Crystals that contain lithium: band gaps

Below you'll find band gaps for 15 crystals that contain lithium. These are calculated values (TPSS, run in Quantum ESPRESSO 7.5). Structural relaxation was done separately, with r2SCAN, before any of these values were calculated. Mean atomic mass is just worked out from the formula, so it isn't a computed result like the other columns.

\begin{tabular}{lrrr}
\hline
crystal & structure & band gap (eV) & mean atomic mass (u) \\
\hline
LiBr & rock salt & 5.2 & 43 \\
LiAgPdH2 & Cmcm & 0.0 & 45 \\
LiAg3 & I4/mmm & 0.0 & 83 \\
LiIrS2 & P-3m1 & 1.3 & 66 \\
Li2AgP & P6\_3/mmc & 0.0 & 38 \\
Li3NbO4 & Pnma & 5.5 & 22 \\
LiAu & CsCl type & 0.0 & 102 \\
RbLiH2 & P4/mmm & 2.2 & 24 \\
Li2PdH2 & I4/mmm & 0.0 & 24 \\
LiCl & rock salt & 6.7 & 21 \\
Li3BrO & Pm-3m & 4.6 & 23 \\
LiF & CsCl type & 8.3 & 13 \\
LiBO2 & P2\_1/c & 6.1 & 12 \\
Cs2LiVS4 & Fddd & 1.8 & 56 \\
Li2Al3Ag3 & Pmmm & 0.0 & 52 \\
\hline
\end{tabular}

As a rule, a higher mean atomic mass goes along with a smaller band gap in this table, though it doesn't hold for every pair. Cs2LiVS4 and Li2PdH2 go against it. The mean atomic mass of Cs2LiVS4 is higher than that of Li2PdH2 (56 u and 24 u), but the band gap of Cs2LiVS4 is larger: 1.8 eV compared with 0.0 eV. Taking the 4 crystals that contain silver as one group, their mean band gap is 0.0 eV, while the other crystals average 3.8 eV.